Calculated with PBEsol in VASP: band gap and mean nearest-neighbour distance for 7 crystals of space group I-4.

| crystal | band gap (eV) | mean nearest-neighbour distance (Å) |
|---|---|---|
| Au2SnPbTe4 | 0.0 | 2.78 |
| CuAg2AsSe4 | 0.0 | 2.43 |
| Ga4SbAsP2 | 0.7 | 2.41 |
| Na2BeSnS4 | 2.3 | 2.31 |
| Zr2HfNbO8 | 0.0 | 2.03 |
| BaCaW2O8 | 4.2 | 1.93 |
| HfTiGe2O8 | 2.7 | 1.83 |

The 3 crystals that contain oxygen have a mean band gap of 2.3 eV, the rest 0.8 eV. On the whole, band gap runs against mean nearest-neighbour distance: the larger the mean nearest-neighbour distance, the smaller the band gap, with exceptions. Ga4SbAsP2 and Zr2HfNbO8 go against this: Ga4SbAsP2 has the larger mean nearest-neighbour distance (2.41 Å against 2.03 Å) but the larger band gap (0.7 eV against 0.0 eV).